Point defects in crystals that contain zirconium, calculated change in volume per atom and maximum atomic spin moment

The change in volume per atom and maximum atomic spin moment below were calculated for 10 point defects in crystals that contain zirconium with PBEsol, using the unnamed plane-wave code.

| crystal | crystal structure | defect | change in volume (%) | max. spin moment of an atom (μB) |
|---|---|---|---|---|
| ZrTi3CrN5 | I4mm | 6.67% Sn | 1.447 | 2.109 |
| ZrP2S6 | P4_2/m | Pb-doped, cell of 36 atoms | 6.477 | 0.317 |
| Mg2ZrO4 | I-42d | 3.12% N | 0.495 | 0.588 |
| Zr3TiO8 | P-43m | 12.5% N | 1.107 | 0.455 |
| ZrO2 | Pca2_1 | 25% Cd | 4.157 | 0.465 |
| ZrSiO4 | C2 | 16.7% Ga | 2.889 | 0.367 |
| Zr2HfTiO8 | C222 | Y-doped, cell of 36 atoms | 1.598 | 0.336 |
| Ba2ZrO4 | I4/mmm | As-doped, cell of 35 atoms | 5.747 | 0.414 |
| Sr3ZrTiRuO9 | P3m1 | 11.1% La | 0.064 | 0.894 |
| ZrTiO4 | C2/m | V-doped, cell of 36 atoms | -0.316 | 0.653 |

As maximum atomic spin moment rises, change in volume per atom mostly falls. Compare ZrTi3CrN5 with 6.67% Sn with Mg2ZrO4 with 3.12% N. With 2.109 μB, ZrTi3CrN5 with 6.67% Sn has the larger maximum atomic spin moment (against 0.588 μB), yet its change in volume per atom of 1.447 % is larger than the 0.495 % of Mg2ZrO4 with 3.12% N. The tendency also fails for ZrO2 with 25% Cd and Y-doped Zr2HfTiO8. Although the maximum atomic spin moment of ZrO2 with 25% Cd is larger (0.465 μB against 0.336 μB), its change in volume per atom is larger (4.157 % against 1.598 %). The 5 entries that contain titanium average 0.780 % in change in volume per atom, against 3.953 % for all other entries.